**Computed maximum atomic spin moment and maximum gap near the Fermi level for point defects in crystals that contain zirconium**

For 10 point defects in crystals that contain zirconium, I ran HSE06 calculations in VASP and collected the maximum atomic spin moment and maximum gap near the Fermi level in the table below. All geometries come from an earlier relaxation with PBEsol.

```
crystal	crystal structure	defect	max. spin moment of an atom (μB)	max. gap near the Fermi level (eV)
ZrS2	–	S vacancy, sheet, cell of 35 atoms	0.000	1.79
Zr3Si3N8	R3	N vacancy (next to 3 Si), cell of 27 atoms	0.080	1.62
ZrHfGe2O8	I-4	P-doped, cell of 24 atoms	0.124	1.24
Zr3Se2S4	–	Se vacancy, sheet, cell of 26 atoms	0.200	1.37
ZrSiC2	R3m	B-doped, +3.6% biaxial strain in the (0001) plane, cell of 28 atoms	0.265	1.11
BaZrO3	cubic perovskite	8.33% P	0.333	2.14
ZrHfO4	P-4m2	Hf vacancy, cell of 23 atoms	0.689	2.71
ZrHfTiGeO8	I-4	H interstitial, cell of 25 atoms	0.823	3.60
Sr2ZrTiO6	I4/m	16.7% F	0.830	2.79
Zr2HfTiO8	Pm	H interstitial, cell of 25 atoms	0.839	3.37
```

There is a tendency for the maximum atomic spin moment to be larger where the maximum gap near the Fermi level is larger. The trend breaks for the S vacancy in ZrS2 and B-doped ZrSiC2. Although the S vacancy in ZrS2 has the larger maximum gap near the Fermi level of the two (1.79 eV and 1.11 eV), its maximum atomic spin moment is smaller, at 0.000 μB against 0.265 μB.

The H interstitial in Zr2HfTiO8 has the largest maximum atomic spin moment in the table at 0.839 μB, and the S vacancy in ZrS2 the smallest maximum atomic spin moment at 0.000 μB. Split the table into the 3 crystals that contain titanium and the others: the mean maximum atomic spin moment is 0.831 μB for the first group and 0.242 μB for the second.